# Calculated band gap, volume per atom and density of crystals of space group P3m1

For 9 crystals of space group P3m1 we calculated the band gap, volume per atom and density with WC, using GPAW 26.7.0, and collected the results in the table below. The mean atomic mass is included for reference. It follows from the formula and involves no calculation of the crystal.

```
crystal	band gap (eV)	volume per atom (Å³)	density (g/cm³)	mean atomic mass (u)
Al2GaP3	1.44	20.5	2.92	36
MgCdS2	1.87	23.6	3.53	50
AlGaAsP	1.00	21.7	3.87	51
Al2InAs3	0.77	24.6	4.44	66
AlGaSbAs	0.27	25.7	4.74	73
MgCd2Se3	0.92	27.4	4.90	81
InAgS2	0.00	24.1	4.93	72
AlIn2As3	0.15	26.3	5.07	80
In3SbAs2	0.00	30.1	5.66	103
```

As a rule, the mean atomic mass is higher where the volume per atom is larger. This is a tendency, not a strict law. MgCdS2 and AlGaAsP go against this tendency. MgCdS2 has the larger volume per atom of the two (23.6 Å³ against 21.7 Å³), yet its mean atomic mass (50 u) is lower than that of AlGaAsP (51 u). Of the crystals in the table, 3 contain gallium. Their volume per atom averages 22.6 Å³, while the other crystals average 26.0 Å³. Measured band gaps are usually larger than those calculated with WC.